Calculated bulk modulus, transverse speed of sound, maximum zone-centre phonon frequency without LO shift and Young's modulus of crystals that contain zirconium

The table lists the bulk modulus, transverse speed of sound, maximum zone-centre phonon frequency without LO shift and Young's modulus of 7 crystals that contain zirconium, calculated with PBEsol in the unnamed code.

```
crystal	bulk modulus (GPa)	transverse speed of sound (km/s)	max. phonon at Γ, no LO shift (cm⁻¹)	Young's modulus (GPa)
Zr3GeO8 (Cmmm)	212.1	4.27	777.07	261
ZrTaAlC (P6_3mc)	168.2	3.74	637.13	286
ZrVC (R3m)	166.9	3.09	620.31	162
ZrHfS4 (P2_1/m)	82.7	2.70	350.02	106
Zr3Al3PdIr2 (P-62m)	166.6	2.46	330.45	149
Zr2AlSb3 (P-4m2)	100.9	3.10	289.08	170
Zr6GeBi2 (P-62m)	115.8	2.50	281.98	141
```

Bulk modulus and maximum zone-centre phonon frequency without LO shift mostly rise together: a higher bulk modulus usually means a higher maximum zone-centre phonon frequency without LO shift. Zr6GeBi2 and ZrHfS4 go against this. Zr6GeBi2 has the higher bulk modulus (115.8 GPa against 82.7 GPa), yet its maximum zone-centre phonon frequency without LO shift is lower: 281.98 cm⁻¹ against 350.02 cm⁻¹. The bulk modulus of ZrVC, 166.9 GPa, is close to that of Zr3Al3PdIr2, 166.6 GPa. Their maximum zone-centre phonon frequencies without LO shift, 620.31 cm⁻¹ and 330.45 cm⁻¹, are not. The maximum zone-centre phonon frequency without LO shift is highest for Zr3GeO8 (777.07 cm⁻¹) and lowest for Zr6GeBi2 (281.98 cm⁻¹).